Table of density of states near the Fermi level and net spin moment per atom for films that contain boron

The table lists the density of states near the Fermi level and net spin moment per atom of 9 films that contain boron. All values were calculated with PBE in Quantum ESPRESSO.

<table>
<tr><th>crystal</th><th>crystal structure</th><th>film</th><th>DOS within 0.2 eV of the Fermi level (states/eV per atom)</th><th>net moment per atom (μB)</th></tr>
<tr><td>MgFeB4(11-20)</td><td>P6/mmm</td><td>6.0 Å</td><td>0.34</td><td>0.120</td></tr>
<tr><td>TiBe3B2(111)</td><td>–</td><td>11 Å, Ti at the surface</td><td>0.40</td><td>0.142</td></tr>
<tr><td>Fe2MoB4(001)</td><td>Immm</td><td>12.6 Å</td><td>0.52</td><td>0.346</td></tr>
<tr><td>MnBe3B2(111)</td><td>–</td><td>11 Å, Mn at the surface</td><td>0.53</td><td>0.508</td></tr>
<tr><td>YFe2B2(100)</td><td>I4/mmm</td><td>5.4 Å</td><td>0.64</td><td>0.518</td></tr>
<tr><td>CrFeBP(100)</td><td>Pmn2_1</td><td>3.4 Å</td><td>0.87</td><td>0.674</td></tr>
<tr><td>Al2Fe5B3(001)</td><td>–</td><td>7 Å, Al at the surface</td><td>0.63</td><td>0.675</td></tr>
<tr><td>Mn3CoB4(001)</td><td>–</td><td>8 Å, Co at the surface</td><td>0.64</td><td>0.736</td></tr>
<tr><td>MnB(001)</td><td>–</td><td>8 Å, Mn at the surface</td><td>0.67</td><td>0.801</td></tr>
</table>

The table shows a tendency. The net spin moment per atom mostly grows with the density of states near the Fermi level. CrFeBP(100) and Mn3CoB4(001) go against this tendency. The density of states near the Fermi level of CrFeBP(100) is higher, at 0.87 states/eV per atom against 0.64 states/eV per atom. Yet its net spin moment per atom is smaller, at 0.674 μB against 0.736 μB. Among these crystals, the net spin moment per atom is largest for MnB(001) (0.801 μB). It is smallest for MgFeB4(11-20) (0.120 μB).